The table lists the surface energy and mean nearest-neighbour distance of 9 films that contain indium. All values were calculated with PET-OMat-S in UPET.

| crystal | crystal structure | film | surface energy (J/m²) | mean nearest-neighbour distance (Å) |
|---|---|---|---|---|
| InN(11-20) | wurtzite | 3.5 Å | 1.061 | 2.0748 |
| YScInN3(110) | I4mm | 9.4 Å | 0.794 | 2.2534 |
| InNi2Sb(100) | Pmn2_1 | 7.7 Å | 1.036 | 2.5223 |
| InAgSe2(11-20) | P3m1 | 6.4 Å | 0.177 | 2.5743 |
| Al4InSb5(100) | Imm2 | 4.5 Å | 0.417 | 2.6655 |
| In3NiAg(11-20) | P3m1 | 9.3 Å | 0.568 | 2.6972 |
| InTe(001) | rock salt | 15.7 Å | 0.148 | 3.0940 |
| NaIn2(10-11) | P6/mmm | 5.5 Å | 0.279 | 3.1342 |
| InI(001) | Cmcm | 11.7 Å | 0.108 | 3.2418 |

As a rule, the surface energy is lower where the mean nearest-neighbour distance is larger. The rule is not strict. Compare In3NiAg(11-20) and InAgSe2(11-20). The mean nearest-neighbour distance of In3NiAg(11-20) is larger: 2.6972 Å against 2.5743 Å. But its surface energy is higher: 0.568 J/m² against 0.177 J/m². InN(11-20) has the highest surface energy in the table, 1.061 J/m². InI(001) has the lowest surface energy, 0.108 J/m².